# Mean nearest-neighbour distance and c-axis product of resistivity and mean free path for a set of crystals of two elements

For 17 crystals of two elements, the following table gives the mean nearest-neighbour distance and c-axis product of resistivity and mean free path as calculated with PBE in VASP 6.6.1.

```
crystal  structure  mean nearest-neighbour distance (Å)  c-axis product of resistivity and mean free path (×10⁻¹⁶ Ω m²)
PdPt         P-3m1                               2.7598                                                           6.080
SnP           I4mm                               2.6367                                                          61.478
AlIr     CsCl type                               2.6119                                                          23.339
TiW4          I4/m                               2.7412                                                           7.795
Co3Rh         R-3m                               2.5012                                                           6.556
CoIr        P4/mmm                               2.5962                                                           4.788
AgAu        P4/mmm                               2.9097                                                          10.279
ZrAl2       P6/mmm                               2.7089                                                           7.697
RuO2        rutile                               1.9554                                                          11.372
RhRu4       I4/mmm                               2.6625                                                           6.290
AlP2        P6/mmm                               2.5328                                                           8.640
AuSn     NiAs type                               2.8721                                                          12.656
ZrP2        P6/mmm                               2.5507                                                           9.720
Ni3Se2         R32                               2.3810                                                          19.165
RuRe5        P-62m                               2.7299                                                           5.359
Co3B         P-3m1                               2.1276                                                           7.226
NiSb     NiAs type                               2.6072                                                          10.469
```

In this table, the c-axis product of resistivity and mean free path does not follow the mean nearest-neighbour distance in any clear way. The mean c-axis product of resistivity and mean free path is 26.613 ×10⁻¹⁶ Ω m² among the 3 crystals that contain phosphorus and 9.934 ×10⁻¹⁶ Ω m² among the others. SnP has the largest c-axis product of resistivity and mean free path in the table, 61.478 ×10⁻¹⁶ Ω m², and CoIr has the smallest, 4.788 ×10⁻¹⁶ Ω m².